Calculations with MACE-MPA-0 in MACE supplied the formation energy and shear modulus of the 8 crystals that contain phosphorus shown in the table.

| crystal | structure | formation energy (eV/atom) | shear modulus (GPa) |
|---|---|---|---|
| AlGa5AsP5 | Cm | −0.285 | 33 |
| AlIn2As2P | P3m1 | −0.300 | 26 |
| AlIn2As2P | Cm | −0.335 | 27 |
| Al2Ga2SbAs2P | Cm | −0.345 | 32 |
| AlGaInP3 | Pc | −0.412 | 38 |
| FeCo2WP2 | Pmn2_1 | −0.486 | 96 |
| Li4Co3MoP4 | Amm2 | −0.637 | 36 |
| Sc4TiPN4 | Cm | −1.696 | 105 |

The formation energy is highest for AlGa5AsP5, with −0.285 eV/atom, and lowest for Sc4TiPN4, with −1.696 eV/atom. Crystals with a higher shear modulus generally have a lower formation energy. Take AlGa5AsP5 and AlIn2As2P (Cm). The shear modulus of AlGa5AsP5 is higher, 33 GPa against 27 GPa, but its formation energy, −0.285 eV/atom, is higher than that of AlIn2As2P (Cm), −0.335 eV/atom. The mean formation energy is −0.335 eV/atom for the 5 crystals that contain aluminium and −0.940 eV/atom for all other crystals in the table.

Calculations of this kind do not establish whether all of these crystals can be synthesized, and some of them exist only as theoretical structures.